The table below gives the maximum atomic spin moment and change in volume per atom of 17 yttrium-doped crystals. I calculated all values with PBEsol in the unnamed plane-wave code.

\begin{tabular}{lrrrr}
\hline
crystal & crystal structure & defect & max. spin moment of an atom (μB) & change in volume (\%) \\
\hline
EuCd2As2 & P-3m1 & Y-doped, cell of 30 atoms & 6.788 & -0.8 \\
GdCo5 & P6/mmm & Y-doped, cell of 36 atoms & 6.762 & -0.1 \\
Gd2O3 & P-3m1 & Y-doped, cell of 30 atoms & 6.759 & -0.4 \\
LaTbCo4 & F-43m & Y-doped, cell of 24 atoms & 5.845 & 0.5 \\
MgVO2 & C2/m & Y-doped, cell of 32 atoms & 2.075 & 2.5 \\
VO2 & P4\_2/mnm & Y-doped, cell of 24 atoms & 0.829 & 5.6 \\
MoO3 & P2\_1/c & Y-doped, cell of 32 atoms & 0.566 & 8.3 \\
SrO2 & Cmcm & Y-doped, cell of 36 atoms & 0.467 & -1.5 \\
LiNbO3 & R3c & Y-doped, cell of 40 atoms & 0.458 & 2.7 \\
Zr2HfTiO8 & C222 & Y-doped, cell of 36 atoms & 0.336 & 1.6 \\
CaSO4 & Cmcm & Y-doped, cell of 48 atoms & 0.311 & 0.4 \\
Sr2GeO4 & Ama2 & Y-doped, cell of 28 atoms & 0.179 & 0.7 \\
ZrO2 & Pca2\_1 & Y-doped, cell of 24 atoms & 0.152 & 2.4 \\
BaCaW2O8 & I-4 & Y-doped, cell of 48 atoms & 0.128 & -1.2 \\
HfNF & half-Heusler & Y-doped, cell of 48 atoms & 0.090 & 1.2 \\
MgO2 & Pa-3 & Y-doped, cell of 48 atoms & 0.068 & 2.8 \\
Hf3TiO8 & P-43m & Y-doped, cell of 48 atoms & 0.041 & 1.7 \\
\hline
\end{tabular}

- At 6.788 μB, the maximum atomic spin moment of Y-doped EuCd2As2 is the largest in the set. The smallest maximum atomic spin moment belongs to Y-doped Hf3TiO8, with 0.041 μB.
- Across this set, the maximum atomic spin moment gives no reliable indication of the change in volume per atom.
- Although the maximum atomic spin moment is almost equal for Y-doped SrO2 (0.467 μB) and Y-doped LiNbO3 (0.458 μB), the change in volume per atom is −1.5 % for Y-doped SrO2 and 2.7 % for Y-doped LiNbO3.
- Averaged over the 13 crystals that contain oxygen, the maximum atomic spin moment is 0.951 μB. For the rest of the table, the mean is 4.871 μB.